Crystals that contain antimony and their elastic constant C44, longitudinal speed of sound and bulk modulus

The table lists the elastic constant C44, longitudinal speed of sound and bulk modulus of 8 crystals that contain antimony, calculated with PET-OMAD-S in UPET.

```
crystal          structure  C44 (GPa)  longitudinal speed of sound (km/s)  bulk modulus (GPa)
AlIn2Sb2N            I-4m2         30                                 4.1               63.56
AuSbTe2                R3m         28                                 3.1               64.86
SiSb2                 Pa-3         22                                 3.7               60.88
Ca2SbCl               P3m1          4                                 3.7               30.04
YNiSb         half-Heusler         49                                 4.9               96.52
Ga4In3Sb2As5           R3m         23                                 4.0               51.70
B6Sb                  R-3m        118                                 8.6              156.90
ScSb             rock salt         22                                 4.5               67.99
```

On the whole, the elastic constant C44 and the bulk modulus rise together, with a higher elastic constant C44 mostly matching a higher bulk modulus. A departure from this pattern appears for AlIn2Sb2N and ScSb. The elastic constant C44 is higher for AlIn2Sb2N (30 GPa) than for ScSb (22 GPa), yet the bulk modulus is lower for AlIn2Sb2N (63.56 GPa) than for ScSb (67.99 GPa). The bulk modulus is highest for B6Sb and lowest for Ca2SbCl.